**Results for crystals that contain nitrogen: mean nearest-neighbour distance, minimum optical phonon frequency and maximum zone-centre phonon frequency without LO shift**

The following table gives the mean nearest-neighbour distance, minimum optical phonon frequency and maximum zone-centre phonon frequency without LO shift for 11 crystals that contain nitrogen. The values are results of LDA calculations run in VASP 6.6.1.

```
crystal            mean nearest-neighbour distance (Å)  min. optical phonon at Γ (cm⁻¹)  max. phonon at Γ, no LO shift (cm⁻¹)
CuPN2 (I-42d)                                    1.745                              127                                991.16
Ge3N4 (P6_3/m)                                   1.825                              107                                908.56
AlBAsN (P-6m2)                                   1.867                              -67                                959.41
GaAlN2 (Pmc2_1)                                  1.897                              142                                729.99
ScAlN2 (P3m1)                                    1.927                              212                                674.24
Mn3RhN (Pm-3m)                                   1.993                             -120                                625.23
InAlN2 (P-6m2)                                   2.038                             -329                                681.10
Sc2VN3 (P-3m1)                                   2.126                              178                                649.88
NbMoN2 (P6_3/mmc)                                2.152                              140                                619.00
TaMoN2 (P4/mmm)                                  2.156                             -330                                490.18
NbW2CN2 (P-6m2)                                  2.176                              144                                711.76
```

Among the entries, NbW2CN2 has the largest mean nearest-neighbour distance, at 2.176 Å, and CuPN2 has the smallest mean nearest-neighbour distance, at 1.745 Å. Crystals with a higher maximum zone-centre phonon frequency without LO shift tend to have a smaller mean nearest-neighbour distance, although the relation is not strict. Against this tendency, NbW2CN2 has a higher maximum zone-centre phonon frequency without LO shift than Mn3RhN (711.76 cm⁻¹ and 625.23 cm⁻¹) but a larger mean nearest-neighbour distance (2.176 Å and 1.993 Å). Negative entries in the phonon frequency table represent imaginary frequencies. Their presence shows that the structure, as given, is not stable.